For 13 point defects in crystals that contain tin, the substitution energy and change in volume per atom were calculated with r2SCAN+rVV10, using the unnamed plane-wave code. The results are gathered in the table below.

| crystal | crystal structure | defect | substitution energy (eV) | change in volume (%) |
|---|---|---|---|---|
| Ba3SnO | Pm-3m | S-doped, cell of 40 atoms | 2.1 | 3.66 |
| Sn | diamond | Te-doped, cell of 32 atoms | 1.1 | 1.71 |
| ZnSnAs2 | I-42d | Au-doped, cell of 32 atoms | 1.3 | 0.51 |
| Nb3Sn | Pm-3n | Pb-doped, cell of 32 atoms | 1.0 | 0.33 |
| Cu2ZnSnS4 | I-42m | Pt-doped, cell of 32 atoms | 2.5 | 0.15 |
| Sn2SeS | Pmn2_1 | Cl-doped, cell of 32 atoms | 0.2 | -0.15 |
| Pt2Sn3S10 | C2/m | Cl-doped, cell of 45 atoms | 0.1 | -0.38 |
| Cu2ZnSnSe4 | I-42m | Si-doped, cell of 32 atoms | 2.4 | -0.48 |
| InAg6Sn | Pmm2 | Ge-doped, cell of 32 atoms | 0.4 | -0.80 |
| SnS | Pnma | Ca-doped, cell of 32 atoms | -3.3 | -0.82 |
| Si3Ge3Sn2 | Cm | Al-doped, cell of 32 atoms | 0.2 | -1.26 |
| Si9Sn | R3m | As-doped, cell of 40 atoms | -0.2 | -1.53 |
| ZnHgSn2Sb4 | I-4 | Al-doped, cell of 32 atoms | -0.2 | -1.54 |

Crystals with a higher substitution energy tend to have a larger change in volume per atom as well. The tendency is not without exceptions. Compare Si-doped Cu2ZnSnSe4 with Pb-doped Nb3Sn: the substitution energy of Si-doped Cu2ZnSnSe4, 2.4 eV, is higher than the 1.0 eV of Pb-doped Nb3Sn, and yet the change in volume per atom of Si-doped Cu2ZnSnSe4, -0.48 %, is smaller than that of Pb-doped Nb3Sn, 0.33 %. The change in volume per atom ranges from -1.54 % for Al-doped ZnHgSn2Sb4 to 3.66 % for S-doped Ba3SnO. These energies describe neutral defects, where any added or removed atoms are exchanged with the pure elements.